We calculate the transverse speed of sound, shear modulus and density of 10 crystals of space group Pm-3m with PBEsol, using the unnamed code, and collect the values in the table below.

| crystal | transverse speed of sound (km/s) | shear modulus (GPa) | density (g/cm³) |
|---|---|---|---|
| Sn3PbS4 | 2.3 | 32.2 | 5.94 |
| Cs3KF4 | 1.6 | 11.6 | 4.28 |
| HoY3N4 | 4.2 | 126.8 | 7.13 |
| AlIn3Se4 | 1.4 | 11.8 | 6.07 |
| Cd3PbTe4 | 1.8 | 23.8 | 7.67 |
| Sc3InN4 | 5.0 | 140.1 | 5.50 |
| Sr3PbO4 | 2.9 | 54.0 | 6.56 |
| Zr4AsN3 | 4.1 | 117.8 | 7.16 |
| WO | 2.9 | 119.7 | 14.45 |
| TaO | 3.7 | 181.4 | 13.33 |

Crystals with a higher shear modulus tend to have a higher transverse speed of sound as well, though the relation is not strict. TaO and HoY3N4 go against this tendency: TaO has the higher shear modulus (181.4 GPa against 126.8 GPa), yet its transverse speed of sound is lower (3.7 km/s against 4.2 km/s).